The band gaps of 8 crystals of space group Fmm2 were obtained from r2SCAN calculations performed with GPAW and are collected in the table. All structures had been relaxed previously, using PBEsol. The mean atomic mass is not a result of the calculations but follows directly from the chemical formula.

```
crystal      band gap (eV)  mean atomic mass (u)
Cs2MnH3F3            2.200                    42
Al3InAs2P2           1.599                    51
AlGaAsP              1.558                    51
TiAg4Se2S2           1.439                    78
Al2Ga2SbAs3          1.006                    67
Si3Sn                0.311                    51
Cd2GeSnP4            0.241                    68
Ta3Co2Mo             0.000                   126
```

The band gap ranges from 0.000 eV for Ta3Co2Mo to 2.200 eV for Cs2MnH3F3. Crystals with a larger band gap tend to have a lower mean atomic mass. A departure from this tendency is seen for TiAg4Se2S2 and Si3Sn. Although the band gap of TiAg4Se2S2 (1.439 eV) is larger than that of Si3Sn (0.311 eV), its mean atomic mass is higher, at 78 u against 51 u.